## Defect formation energy, outward shift of the neighbours and maximum shift of a host atom of point defects in crystals that contain aluminium

For 8 point defects in crystals that contain aluminium, I computed the defect formation energy, outward shift of the neighbours and maximum shift of a host atom with UPET at the PET-OMAD-S level, and the results are collected in the following table.

| crystal | crystal structure | defect | defect formation energy (eV) | mean outward shift of neighbours (Å) | max. shift of a host atom (Å) |
|---|---|---|---|---|---|
| AlGa2Sb2As | Imm2 | Ga vacancy (next to 4 Sb), cell of 29 atoms | 1.9 | -0.42 | 0.45 |
| GaAlP2 | P3m1 | Ga vacancy (site 2 of 3), cell of 35 atoms | 4.5 | -0.13 | 0.21 |
| YAl3 | P6_3/mmc | Al-on-Y antisite, cell of 24 atoms | 3.1 | -0.11 | 0.20 |
| Al10WMo | P312 | Al vacancy (site 3 of 5), cell of 35 atoms | 1.6 | -0.03 | 0.11 |
| ScHf3Al12 | P4mm | Hf vacancy (site 2 of 3), cell of 31 atoms | 2.2 | -0.03 | 0.07 |
| Hf5Al2C3 | R-3m | Al vacancy, cell of 29 atoms | 2.3 | -0.01 | 0.05 |
| V2AlC | P6_3/mmc | V-on-Al antisite, cell of 32 atoms | 1.1 | 0.00 | 0.03 |
| YAl8Cu4 | I4/mmm | Y-on-Al antisite (14-fold site), cell of 26 atoms | 0.6 | 0.06 | 0.14 |

The maximum shift of a host atom ranges from 0.03 Å for the V-on-Al antisite in V2AlC to 0.45 Å for the Ga vacancy in AlGa2Sb2As. As a tendency, the outward shift of the neighbours and the maximum shift of a host atom run in opposite directions: the crystals whose outward shift of the neighbours is larger mostly have a maximum shift of a host atom that is smaller. The tendency does not hold for the Y-on-Al antisite in YAl8Cu4 and the Hf vacancy in ScHf3Al12. The outward shift of the neighbours is 0.06 Å for the Y-on-Al antisite in YAl8Cu4 and -0.03 Å for the Hf vacancy in ScHf3Al12, so it is larger for the Y-on-Al antisite in YAl8Cu4, whereas the maximum shift of a host atom of the Y-on-Al antisite in YAl8Cu4 (0.14 Å) is larger than that of the Hf vacancy in ScHf3Al12 (0.07 Å).